# Minimum direct gaps across crystals of space group Cm

Take 12 crystals of space group Cm. Their minimum direct gaps, as listed below, were obtained from HSE06@PBE calculations in GPAW. The geometries were fixed in advance. They had been relaxed with PBE+D3(BJ). Keep in mind that the mean atomic mass is not computed. It is fixed by the formula.

```
crystal,minimum direct gap (eV),mean atomic mass (u)
Mo4Te3S5,1.415,77
PtSn2SeS5,1.721,75
Ga3InSe4,1.221,80
W4TeS7,1.935,91
Bi4Te3S3,0.720,131
W4Se7S,1.639,110
Sn3SeS5,1.797,66
CdSnO2,1.782,66
Ga4N3Cl3,3.438,43
ZrHf2SeS5,1.863,76
In4TeSe2S,0.820,97
AlGa2InS6,2.064,47
```

In the table, Ga4N3Cl3 has the largest minimum direct gap. That value is 3.438 eV. At the other end sits Bi4Te3S3, with 0.720 eV. Put the minimum direct gap next to the mean atomic mass. Where the minimum direct gap is larger, the mean atomic mass is mostly lower. W4TeS7 and PtSn2SeS5 break the pattern. The minimum direct gap of W4TeS7 is larger: 1.935 eV against 1.721 eV. But its mean atomic mass is higher: 91 u against 75 u. 3 of the crystals contain gallium. Their average minimum direct gap comes to 2.241 eV. The other crystals average 1.521 eV.